The band gap and effective electron mass of 14 crystals of four elements are given below. These values come from calculations with mBJ in VASP 6.6.1. The crystal structures were relaxed beforehand with r2SCAN. One column is not a calculated result. The mean atomic mass follows from the formula of each crystal.

```
crystal	structure	mean atomic mass (u)	band gap (eV)	electron mass (mₑ)
Ba6AsPN2	Fm-3m	95.79	0.7	0.363
Ca3HfTi2O9	P-3m1	35.90	3.4	0.862
Li4ZrTiO6	C2	21.90	4.1	1.440
Ba2ZrPbO6	P4/mmm	66.91	1.0	0.233
LuAl4In3O12	R3	40.97	4.5	0.402
Ba3HfTi2O9	P-3m1	55.35	3.1	0.938
Ca2NiWO6	I4/m	41.87	2.9	1.387
NaY2FeO6	R-3	35.26	1.8	2.790
TiHg4GeSe8	C2	111.04	1.3	0.361
BaCaHf2O6	I-42m	63.04	5.6	1.089
KNaH2Se2	Pm	37.01	4.3	0.537
GaAg2BiO4	P-3m1	69.80	1.6	0.451
Hf2SiSnO8	Cmm2	52.65	4.8	0.611
K2NaAlF6	Fm-3m	24.22	11.2	0.623
```

Look at the column for the effective electron mass. Its largest entry, 2.790 mₑ, is that of NaY2FeO6. Its smallest entry, 0.233 mₑ, is that of Ba2ZrPbO6. A tendency appears when we sort by the effective electron mass. As the effective electron mass becomes larger, the mean atomic mass mostly becomes lower. An exception to the trend: BaCaHf2O6 has a larger effective electron mass than KNaH2Se2 (1.089 mₑ against 0.537 mₑ), but a higher mean atomic mass (63.04 u against 37.01 u). We find the same kind of exception for Ca2NiWO6 and K2NaAlF6. Here Ca2NiWO6 has the larger effective electron mass, 1.387 mₑ compared with 0.623 mₑ. Its mean atomic mass should then follow the tendency. Instead, the mean atomic mass of Ca2NiWO6 is higher, at 41.87 u compared with 24.22 u for K2NaAlF6.